**Bulk modulus, minimum optical phonon frequency and Debye temperature calculated for crystals of space group Cmmm that contain oxygen**

For 9 crystals of space group Cmmm that contain oxygen we have calculated the bulk modulus, minimum optical phonon frequency and Debye temperature with MACE-MPA-0, using MACE, and the results are collected in the following table. One column stands apart: the mean atomic mass is fixed by the formula and is not a result of the calculations.

| crystal | bulk modulus (GPa) | min. optical phonon at Γ (cm⁻¹) | mean atomic mass (u) | elastic Debye temperature (K) |
|---|---|---|---|---|
| Na5In3O4 | 38.4 | -94 | 43.6 | 332.2 |
| Bi2O5 | 76.8 | -77 | 71.1 | 225.8 |
| BiSbO4 | 145.0 | 83 | 65.8 | 377.4 |
| NbMnO4 | 157.2 | -46 | 35.3 | 534.8 |
| HfNbO4 | 210.1 | 63 | 55.9 | 455.7 |
| TaNbO4 | 227.2 | 86 | 56.3 | 437.9 |
| TiTa2NbO8 | 233.6 | 90 | 52.6 | 489.7 |
| TaNb3O8 | 239.4 | 42 | 49.0 | 489.5 |
| IrRu3O8 | 241.4 | 143 | 52.0 | 478.3 |

Of all the crystals in the table, IrRu3O8 has the highest bulk modulus, 241.4 GPa, and Na5In3O4 the lowest, 38.4 GPa. The bulk modulus tends to follow the minimum optical phonon frequency. Crystals whose minimum optical phonon frequency is higher mostly show a higher bulk modulus, though not in every case. One departure from the rule is found in BiSbO4, whose minimum optical phonon frequency of 83 cm⁻¹ is higher than the 42 cm⁻¹ of TaNb3O8, while its bulk modulus of 145.0 GPa is lower than the 239.4 GPa of TaNb3O8. Averaged over the 3 crystals that contain tantalum, the bulk modulus comes to 233.4 GPa, compared with 144.8 GPa for the rest.

By convention, imaginary phonon frequencies are listed in the table as negative numbers. A structure with such a frequency is not stable in this form.